**Sheets that contain vanadium: computed mean nearest-neighbour distance and density of states near the Fermi level**

The mean nearest-neighbour distance and density of states near the Fermi level of 8 sheets that contain vanadium, calculated at the LDA level with VASP, are listed in the table.

| crystal | mean nearest-neighbour distance (Å) | DOS within 0.2 eV of the Fermi level (states/eV per atom) |
|---|---|---|
| VSnSe4 | 2.50 | 0.367 |
| VWSe4 | 2.49 | 0.429 |
| ZrVSb2Cl2 | 2.57 | 0.600 |
| ZrVTe2Se2 | 2.58 | 0.680 |
| ZrVAs2Cl2 | 2.46 | 0.685 |
| VIN | 2.21 | 0.751 |
| VTe2 | 2.66 | 0.872 |
| NbVSe4 | 2.48 | 0.952 |

For the crystals considered here, mean nearest-neighbour distance and density of states near the Fermi level vary largely independently of each other. Although the mean nearest-neighbour distances of VWSe4 and NbVSe4 are almost equal, at 2.49 Å and 2.48 Å, their densities of states near the Fermi level differ markedly, at 0.429 states/eV per atom and 0.952 states/eV per atom. The largest mean nearest-neighbour distance is found for VTe2 (2.66 Å), the smallest for VIN (2.21 Å).